Computed volume per atom, minimum direct gap and effective hole mass for crystals that contain phosphorus

The table below collects the volume per atom, minimum direct gap and effective hole mass for 7 crystals that contain phosphorus, computed with PBE in VASP.

```
crystal,structure,volume per atom (Å³),minimum direct gap (eV),hole mass (mₑ)
AlGa3In3P7,R3m,23.195,0.7,0.190
Ga5In2P7,R3m,22.410,0.8,0.213
Al2GaAs2P,Cm,22.647,1.6,0.218
Ga6AsP5,P3m1,21.297,0.9,0.218
Al2GaAs2P,Imm2,22.647,1.5,0.219
Al6As3P2N,P31m,19.865,0.7,0.318
GaAlP2,Pmc2_1,20.874,1.6,0.340
```

As a rough rule in this table, a larger volume per atom goes along with a smaller effective hole mass, with some exceptions. Not every pair fits. With 22.647 Å³, Al2GaAs2P (Cm) has a larger volume per atom than Ga5In2P7 (22.410 Å³), and still its effective hole mass of 0.218 mₑ is larger than that of Ga5In2P7, 0.213 mₑ. If we look down the volume per atom column, AlGa3In3P7 has the largest volume per atom, 23.195 Å³, while Al6As3P2N has the smallest volume per atom, 19.865 Å³.